Crystals that contain sulfur compared by bulk modulus, maximum zone-centre phonon frequency without LO shift, mean nearest-neighbour distance and Poisson's ratio

Here are 15 crystals that contain sulfur with their bulk modulus, maximum zone-centre phonon frequency without LO shift, mean nearest-neighbour distance and Poisson's ratio, all calculated with Stillinger-Weber in LAMMPS.

\begin{tabular}{lrrrr}
\hline
crystal & bulk modulus (GPa) & max. phonon at Γ, no LO shift (cm⁻¹) & mean nearest-neighbour distance (Å) & Poisson's ratio \\
\hline
Zn5HgS6 (P3m1) & 78 & 465.19 & 2.3496 & 0.367 \\
Zn3Cd4S7 (Imm2) & 70 & 456.48 & 2.4158 & 0.280 \\
ZnHgS2 (P6\_3mc) & 87 & 449.50 & 2.3876 & 0.354 \\
ZnHgS2 (P3m1) & 87 & 449.43 & 2.3875 & 0.354 \\
Zn5Hg2TeS6 (R3m) & 96 & 447.63 & 2.4026 & 0.349 \\
Zn3Cd2TeS4 (R3m) & 88 & 443.55 & 2.4322 & 0.326 \\
Zn5TeSe2S2 (I-4m2) & 84 & 443.15 & 2.4353 & 0.339 \\
Zn10TeSe8S (Cm) & 71 & 425.82 & 2.4444 & 0.313 \\
Cd4Hg4SeS7 (Pm) & 63 & 371.42 & 2.5348 & 0.287 \\
CdHg2Se2S (Imm2) & 56 & 351.19 & 2.5685 & 0.308 \\
Cd2TeS (R3m) & 49 & 347.48 & 2.6129 & 0.272 \\
Cd5HgTe5S (Cm) & 45 & 339.72 & 2.7090 & 0.299 \\
Cd2Hg2Te3S (Pm) & 48 & 328.93 & 2.6693 & 0.328 \\
Hg4Se3S (P-43m) & 55 & 328.25 & 2.5812 & 0.339 \\
Hg4Te2SeS (R3m) & 49 & 323.56 & 2.6509 & 0.350 \\
\hline
\end{tabular}

As a rule, though not a strict one, a crystal with a larger mean nearest-neighbour distance has a lower maximum zone-centre phonon frequency without LO shift. Against this tendency, Zn3Cd4S7 has a larger mean nearest-neighbour distance than ZnHgS2 (P3m1) (2.4158 Å against 2.3875 Å) and yet a higher maximum zone-centre phonon frequency without LO shift (456.48 cm⁻¹ against 449.43 cm⁻¹). Calculations of this kind cannot show that all of these crystals can be made. Some of them exist only on paper.